# Calculated densities of states near the Fermi level for crystals that contain platinum

The table below lists the densities of states near the Fermi level of 15 crystals that contain platinum, calculated with r2SCAN in VASP. I should mention that the geometries were relaxed with PBEsol before these calculations were done. The mean atomic mass is given by the formula alone, so it is not a calculated result.

| crystal | structure | mean atomic mass (u) | DOS within 0.2 eV of the Fermi level (states/eV per atom) |
|---|---|---|---|
| MnFeCo2Pt4 | Pmm2 | 126.12 | 0.55 |
| Ga2Cd3Pt3 | Pmm2 | 132.74 | 0.30 |
| PdPtSi | Pm | 109.86 | 0.19 |
| Fe5Pt | P-3m1 | 79.05 | 0.63 |
| AlCuPt2 | P4/mmm | 120.17 | 0.18 |
| PdPt2IrSi4 | Pm | 100.14 | 0.22 |
| TiPd2PtSi4 | Pm | 71.02 | 0.44 |
| BeNiPt2 | P4/mmm | 114.47 | 0.84 |
| LaPt2SiGe | Pmm2 | 125.96 | 0.47 |
| Al4Ni3Pt | Pm | 59.89 | 0.33 |
| CuPt | R-3m | 129.31 | 0.38 |
| InPt4Sb | C2/m | 169.48 | 0.37 |
| NbCo2Pt | P4/mmm | 101.46 | 0.31 |
| AgPt3 | Cu3Au type | 173.28 | 0.83 |
| InPtSn | half-Heusler | 142.87 | 0.30 |

Of all the crystals here, BeNiPt2 has the highest density of states near the Fermi level (0.84 states/eV per atom), while AlCuPt2 has the lowest (0.18 states/eV per atom). Comparing the density of states near the Fermi level with the mean atomic mass, there is no clear relation between them for this set of crystals.